## Crystals that contain cadmium: minimum direct gaps

Calculations with EV93, carried out in VASP, yielded the minimum direct gaps of the 6 crystals that contain cadmium shown in the table. The structures used had been relaxed beforehand with HSE06. The mean atomic mass listed in the table is obtained from the formula alone.

```
crystal,structure,minimum direct gap (eV),mean atomic mass (u)
CdSe,wurtzite,1.3,96
Zn4CdTeSe4,Imm2,1.3,82
Lu2CdSiO6,R-3,4.1,59
La2CdSiO6,R-3,4.4,51
In2CdSiO6,R-3,1.9,47
Y2CdSiO6,R-3,4.5,41
```

A larger minimum direct gap is in general accompanied by a lower mean atomic mass. An exception is formed by Lu2CdSiO6 and In2CdSiO6: Lu2CdSiO6 has the larger minimum direct gap (4.1 eV against 1.9 eV), yet its mean atomic mass is higher (59 u against 47 u).